Calculated mean nearest-neighbour distance and surface energy for films that contain carbon

Below you'll find mean nearest-neighbour distance and surface energy of 11 films that contain carbon, as calculated with MACE-MPA-0 in MACE 0.3.16.

```
crystal        crystal structure    film  mean nearest-neighbour distance (Å)  surface energy (J/m²)
TaNbC(11-20)                P3m1   6.2 Å                               2.1083                   2.90
Ta2VC3(100)                 Immm   9.2 Å                               2.0982                   2.49
Nb2AlC(11-20)           P6_3/mmc   6.2 Å                               2.2689                   2.31
TaW2CN2(010)                Amm2   8.8 Å                               2.1181                   2.23
MoSiC2(11-20)                R3m   4.7 Å                               1.8630                   2.08
Hf2TaC3(001)              I4/mmm  13.7 Å                               2.2489                   2.07
Ti2CN(110)                P4/mmm  10.7 Å                               2.0892                   1.95
TiTaNbC3(010)               Imm2   8.8 Å                               2.1402                   1.94
PaC2(001)                 I4/mmm   6.1 Å                               1.6742                   1.81
NbC(001)               rock salt   6.7 Å                               2.1912                   1.67
Si3GeC2(100)               I-4m2   6.5 Å                               1.9499                   1.50
```

There's no obvious connection between mean nearest-neighbour distance and surface energy in these numbers. Averaged over the 5 crystals that contain tantalum, the surface energy is 2.33 J/m², compared with 1.89 J/m² for the rest.

TaNbC(11-20) has the highest surface energy here (2.90 J/m²), and Si3GeC2(100) the lowest (1.50 J/m²). Take TaNbC(11-20) and TaW2CN2(010): almost equal in mean nearest-neighbour distance, at 2.1083 Å and 2.1181 Å, but clearly apart in surface energy, at 2.90 J/m² and 2.23 J/m².